For 9 crystals that contain fluorine, the minimum direct gaps listed here come from calculations with PBE, carried out in Elk. These calculations started from structures already relaxed with PBEsol. One column stands apart: the mean atomic mass is read off the formula, not obtained from the calculations.

| crystal | structure | minimum direct gap (eV) | mean atomic mass (u) |
|---|---|---|---|
| PbClF | P4/nmm | 3.507 | 87 |
| LaOF | P4/nmm | 4.778 | 58 |
| SrClF | P6_3/mmc | 5.618 | 47 |
| KF | rock salt | 6.338 | 29 |
| CaF2 | Pmc2_1 | 6.830 | 26 |
| MgF2 | rutile | 7.103 | 21 |
| KYF4 | R-3m | 7.392 | 34 |
| LiF | wurtzite | 7.767 | 13 |
| CaF2 | Pnma | 7.905 | 26 |

Of all the crystals listed, CaF2 (Pnma) has the largest minimum direct gap, namely 7.905 eV, and PbClF the smallest, namely 3.507 eV. There is a general trend linking the two properties. Crystals whose minimum direct gap is larger mostly have a mean atomic mass that is lower. Not every crystal follows suit. Although KYF4 exceeds CaF2 (Pmc2_1) in minimum direct gap, with 7.392 eV against 6.830 eV, its mean atomic mass of 34 u is higher than that of CaF2 (Pmc2_1), which is 26 u.